**Calculated minimum direct gaps of crystals that contain scandium**

This table holds calculated minimum direct gaps for 8 crystals that contain scandium. The method was SCAN, and the program was VASP. Geometry relaxation was done separately, using PBEsol. The column of mean atomic mass needs no calculation. The formula fixes it.

| crystal | structure | mean atomic mass (u) | minimum direct gap (eV) |
|---|---|---|---|
| Sc3Al2N5 | Immm | 25.89 | 1.44 |
| YScInN3 | Cm | 48.45 | 1.46 |
| Sc3In2N5 | R-3m | 43.45 | 2.27 |
| ScPb2SbO6 | P4/mmm | 67.71 | 2.58 |
| ScNbO4 | P2_1/c | 33.64 | 2.79 |
| ScBiO3 | R3c | 60.39 | 3.43 |
| ScGa3O6 | Cm | 35.01 | 3.45 |
| LaScAl2O6 | I-42m | 33.38 | 3.54 |

Plotted against the minimum direct gap, the mean atomic mass shows no clear pattern.